## Density, Debye temperature, volume per atom and shear modulus computed for crystals that contain strontium

For 10 crystals that contain strontium, the table reports the density, Debye temperature, volume per atom and shear modulus, computed at the SevenNet-l3i5 level in SevenNet.

| crystal | structure | density (g/cm³) | elastic Debye temperature (K) | volume per atom (Å³) | shear modulus (GPa) |
|---|---|---|---|---|---|
| BaSrZrTiO6 | F-43m | 5.520 | 525.7 | 13.8 | 79.8 |
| SrCaW2O8 | I-4 | 5.954 | 286.3 | 14.5 | 26.1 |
| BaSrScTaO6 | F-43m | 6.476 | 501.6 | 14.0 | 86.6 |
| Sr2AgAuO4 | C2/m | 6.926 | 271.4 | 16.3 | 29.5 |
| Sr2ZrTiO6 | Amm2 | 4.926 | 383.5 | 13.8 | 37.1 |
| SrCaHf2O4F4 | Pm | 6.632 | 394.0 | 13.0 | 51.4 |
| BaSrCu4O4 | I-4m2 | 5.600 | 269.7 | 16.1 | 23.2 |
| BaSrCuO3 | Imm2 | 5.705 | 369.0 | 16.3 | 45.4 |
| SrHfO3 | cubic perovskite | 7.347 | 495.7 | 14.2 | 96.8 |
| BaSr2HfTi2O9 | P-3m1 | 6.149 | 549.1 | 13.2 | 94.5 |

The Debye temperature and the shear modulus broadly increase together: where the Debye temperature is higher, the shear modulus is usually higher. One case that departs from this is BaSrZrTiO6, whose Debye temperature of 525.7 K exceeds the 495.7 K of SrHfO3, while its shear modulus of 79.8 GPa is lower than the 96.8 GPa of SrHfO3. The mean Debye temperature is 486.1 K for the 3 crystals that contain titanium and 369.7 K for the rest of the table.